# A data brief on crystals of space group Pm that contain silicon: volume per atom, density and lattice parameter b

The table below gives the volume per atom, density and lattice parameter b of 18 crystals of space group Pm that contain silicon, calculated with PBE in VASP 6.6.1.

```json
[
  {"crystal": "HfSi2GeO8", "volume per atom (Å³)": 9.590, "density (g/cm³)": 6.3, "b (Å)": 2.89},
  {"crystal": "TaSi8SnC10", "volume per atom (Å³)": 11.423, "density (g/cm³)": 4.7, "b (Å)": 3.16},
  {"crystal": "Co3PtSi4", "volume per atom (Å³)": 12.632, "density (g/cm³)": 8.0, "b (Å)": 3.21},
  {"crystal": "Ni3PdSi3Ge", "volume per atom (Å³)": 13.347, "density (g/cm³)": 6.8, "b (Å)": 3.40},
  {"crystal": "Ni5Ir3Si6Ge2", "volume per atom (Å³)": 13.609, "density (g/cm³)": 9.0, "b (Å)": 3.48},
  {"crystal": "CoNi2PtSi2Ge2", "volume per atom (Å³)": 13.677, "density (g/cm³)": 8.7, "b (Å)": 3.45},
  {"crystal": "Si3P2N2", "volume per atom (Å³)": 13.686, "density (g/cm³)": 3.0, "b (Å)": 3.12},
  {"crystal": "PtIrRu2Si4", "volume per atom (Å³)": 14.090, "density (g/cm³)": 10.3, "b (Å)": 3.08},
  {"crystal": "Pt2Ru2Si3Ge", "volume per atom (Å³)": 14.755, "density (g/cm³)": 10.5, "b (Å)": 3.21},
  {"crystal": "Si5GeSn2C4", "volume per atom (Å³)": 15.214, "density (g/cm³)": 4.5, "b (Å)": 3.03},
  {"crystal": "TiPt2IrSi4", "volume per atom (Å³)": 15.315, "density (g/cm³)": 10.1, "b (Å)": 3.56},
  {"crystal": "ZrTiPt2Si4", "volume per atom (Å³)": 15.331, "density (g/cm³)": 8.7, "b (Å)": 4.06},
  {"crystal": "Zr2NbNiSi4", "volume per atom (Å³)": 15.892, "density (g/cm³)": 5.8, "b (Å)": 3.76},
  {"crystal": "Zr3TaSi2Ge2", "volume per atom (Å³)": 17.721, "density (g/cm³)": 7.7, "b (Å)": 3.85},
  {"crystal": "Zr3HfSi3Ge", "volume per atom (Å³)": 17.907, "density (g/cm³)": 7.1, "b (Å)": 3.83},
  {"crystal": "Si6GeC", "volume per atom (Å³)": 17.919, "density (g/cm³)": 2.9, "b (Å)": 3.66},
  {"crystal": "Si5Ge6Sn", "volume per atom (Å³)": 23.090, "density (g/cm³)": 4.2, "b (Å)": 4.03},
  {"crystal": "Si11Sn5", "volume per atom (Å³)": 24.694, "density (g/cm³)": 3.8, "b (Å)": 4.08}
]
```

Crystals with a larger volume per atom tend to have a larger lattice parameter b as well. Compare Si5GeSn2C4 with Ni3PdSi3Ge: the volume per atom is 15.214 Å³ for Si5GeSn2C4 and 13.347 Å³ for Ni3PdSi3Ge, so Si5GeSn2C4 has the larger volume per atom. Its lattice parameter b, however, is smaller, 3.03 Å against 3.40 Å. Si6GeC and ZrTiPt2Si4 likewise depart from the pattern. The volume per atom is larger for Si6GeC (17.919 Å³) than for ZrTiPt2Si4 (15.331 Å³), whereas the lattice parameter b is smaller for Si6GeC (3.66 Å) than for ZrTiPt2Si4 (4.06 Å). Taking only the 4 crystals that contain zirconium, the lattice parameter b averages 3.88 Å. The remaining crystals average 3.38 Å. PBE tends to overestimate volumes slightly, and the densities are correspondingly slightly low. Not all of these crystals have necessarily been made. Calculations like these cannot tell, and some exist only on paper.